## Computed maximum atomic spin moment, maximum gap near the Fermi level and change in volume per atom of selected point defects in crystals that contain zirconium

The following values of the maximum atomic spin moment, maximum gap near the Fermi level and change in volume per atom refer to 9 point defects in crystals that contain zirconium and were obtained from PBEsol calculations performed with the unnamed code.

```
crystal     crystal structure                      defect  max. spin moment of an atom (μB)  max. gap near the Fermi level (eV)  change in volume (%)
ZrVF6                   Fm-3m  Mo-doped, cell of 32 atoms                              2.09                               0.402                 1.578
BaZrO3       cubic perovskite  Fe-doped, cell of 40 atoms                              3.13                               1.065                -2.220
ZrHfTi2O8                Cmm2  Bi-doped, cell of 48 atoms                              0.11                               1.379                 1.389
ZrHfSiGeO8                I-4  Nb-doped, cell of 48 atoms                              0.50                               3.071                -0.543
ZrHfGeSnO8                I-4  Al-doped, cell of 48 atoms                              0.10                               3.482                -1.185
ZrO2                   P2_1/c  Ca-doped, cell of 24 atoms                              0.42                               3.492                 2.305
Zr2HfGeO8                  Pm  Sc-doped, cell of 24 atoms                              0.23                               3.992                -0.960
ZrHfO4                  I-4m2  Sc-doped, cell of 30 atoms                              0.09                               3.996                -0.011
ZrSiO4               I4_1/amd   H-doped, cell of 36 atoms                              0.19                               4.109                 0.792
```

Among the crystals listed, Ca-doped ZrO2 has the largest change in volume per atom, at 2.305 %, and Fe-doped BaZrO3 the smallest, at -2.220 %. For this set of crystals, knowing the maximum atomic spin moment gives little indication of the change in volume per atom. A mean change in volume per atom of -0.896 % is found for the 3 entries that contain germanium, compared with 0.639 % for the rest of the table.